Survey of crystals that contain nickel with respect to Young's modulus, volume per atom and Poisson's ratio

This section reports calculated Young's modulus, volume per atom and Poisson's ratio for 16 crystals that contain nickel. All values were obtained with PET-OMat-S as implemented in UPET 0.3.1.

```json
[
  {"crystal": "Zn4NiCu3", "structure": "I4/mmm", "Young's modulus (GPa)": 104.2, "volume per atom (Å³)": 12.7, "Poisson's ratio": 0.36},
  {"crystal": "Co2NiPtGe4", "structure": "Pm", "Young's modulus (GPa)": 152.4, "volume per atom (Å³)": 14.3, "Poisson's ratio": 0.32},
  {"crystal": "Fe2CoNi4Pt", "structure": "Pmmm", "Young's modulus (GPa)": 243.4, "volume per atom (Å³)": 11.7, "Poisson's ratio": 0.28},
  {"crystal": "NiPd2RuSi8", "structure": "Cm", "Young's modulus (GPa)": 54.4, "volume per atom (Å³)": 15.2, "Poisson's ratio": 0.43},
  {"crystal": "Ni3Cu3Ir2", "structure": "P2/m", "Young's modulus (GPa)": 235.1, "volume per atom (Å³)": 12.4, "Poisson's ratio": 0.31},
  {"crystal": "Ni4SiGeO8", "structure": "F-43m", "Young's modulus (GPa)": 230.6, "volume per atom (Å³)": 9.9, "Poisson's ratio": 0.29},
  {"crystal": "Zn2NiHg", "structure": "P4/mmm", "Young's modulus (GPa)": 32.6, "volume per atom (Å³)": 15.9, "Poisson's ratio": 0.41},
  {"crystal": "NiRu3Si8", "structure": "Cmmm", "Young's modulus (GPa)": 127.1, "volume per atom (Å³)": 14.8, "Poisson's ratio": 0.37},
  {"crystal": "TiAl2CoNi2", "structure": "Amm2", "Young's modulus (GPa)": 190.2, "volume per atom (Å³)": 12.6, "Poisson's ratio": 0.30},
  {"crystal": "LaYNi2C4", "structure": "Pmm2", "Young's modulus (GPa)": 188.5, "volume per atom (Å³)": 13.1, "Poisson's ratio": 0.28},
  {"crystal": "Ga2NiSe4", "structure": "I-42m", "Young's modulus (GPa)": 38.3, "volume per atom (Å³)": 24.2, "Poisson's ratio": 0.30},
  {"crystal": "Al2Ni2CuPt", "structure": "P4mm", "Young's modulus (GPa)": 135.4, "volume per atom (Å³)": 12.6, "Poisson's ratio": 0.36},
  {"crystal": "NiPd3SiGe3", "structure": "Pm", "Young's modulus (GPa)": 120.5, "volume per atom (Å³)": 15.5, "Poisson's ratio": 0.34},
  {"crystal": "HfNi4AsP", "structure": "Cmmm", "Young's modulus (GPa)": 187.0, "volume per atom (Å³)": 12.7, "Poisson's ratio": 0.33},
  {"crystal": "Al8Co3Ni", "structure": "Pm-3m", "Young's modulus (GPa)": 119.4, "volume per atom (Å³)": 15.1, "Poisson's ratio": 0.32},
  {"crystal": "Co2Ni8PdPt", "structure": "Pm", "Young's modulus (GPa)": 220.2, "volume per atom (Å³)": 11.7, "Poisson's ratio": 0.31}
]
```

- In general, the Young's modulus is lower where the Poisson's ratio is higher, with some exceptions.
- Not every pair follows the trend, however. Al2Ni2CuPt has a higher Poisson's ratio than Ga2NiSe4, with 0.36 compared with 0.30, but its Young's modulus of 135.4 GPa is higher than the 38.3 GPa of Ga2NiSe4.
- The comparison of Ni3Cu3Ir2 with LaYNi2C4 gives a further counterexample. Here Ni3Cu3Ir2 has the higher Poisson's ratio (0.31 versus 0.28), and its Young's modulus, at 235.1 GPa, is nevertheless higher than the value of 188.5 GPa for LaYNi2C4.